# Calculated band gap, mean nearest-neighbour distance, electron affinity and surface energy for films that contain indium

In this exercise we look at 14 films that contain indium. For each one, the band gap, mean nearest-neighbour distance, electron affinity and surface energy were calculated with PBE, using the unnamed code.

```
crystal,crystal structure,film,band gap (eV),mean nearest-neighbour distance (Å),electron affinity (eV),surface energy (J/m²)
InGaZnO4(11-20),R3m,6.7 Å,1.53,1.96,4.8,0.931
AlInSbAs(11-20),P3m1,13.0 Å,0.70,2.57,4.2,0.426
GaInSbAs(11-20),R3m,8.8 Å,0.72,2.60,4.0,0.284
In6SbAs2P3(10-10),P31m,19.5 Å,0.41,2.61,4.4,0.403
GaIn4Sb5(11-20),R3m,4.6 Å,1.03,2.77,3.8,0.287
AlGa2In2Sb5(11-20),R3m,9.0 Å,0.72,2.73,3.9,0.373
In2WO6(001),P4_2/mnm,9.6 Å,1.42,1.97,3.5,1.058
ZnAlInO4(11-20),R3m,8.2 Å,1.65,1.92,4.4,1.019
GaIn5As6(010),Cm,19.5 Å,0.27,2.60,4.5,0.464
LaInCu2O4(010),C2/m,9.1 Å,1.20,1.93,2.8,0.562
AlGa2In3As3P3(10-10),P31m,6.2 Å,0.91,2.45,4.4,0.443
AlGaInBSb4(010),Cm,10.7 Å,0.58,2.50,4.1,0.249
GaIn4As5(010),Imm2,10.8 Å,0.57,2.60,4.3,0.461
InAgSe2(110),I-42d,13.1 Å,0.75,2.61,4.8,0.265
```

The mean nearest-neighbour distance ranges from 1.92 Å for ZnAlInO4(11-20) up to 2.77 Å for GaIn4Sb5(11-20). In most rows, the surface energy is lower when the mean nearest-neighbour distance is larger. This is a tendency rather than a strict rule. A departure from this is found for In6SbAs2P3(10-10) and AlGaInBSb4(010). Although the mean nearest-neighbour distance of In6SbAs2P3(10-10) is larger (2.61 Å versus 2.50 Å), its surface energy is higher (0.403 J/m² versus 0.249 J/m²). Look at InGaZnO4(11-20) next to LaInCu2O4(010): a mean nearest-neighbour distance of 1.96 Å against 1.93 Å is hardly a difference, but a surface energy of 0.931 J/m² against 0.562 J/m² clearly is.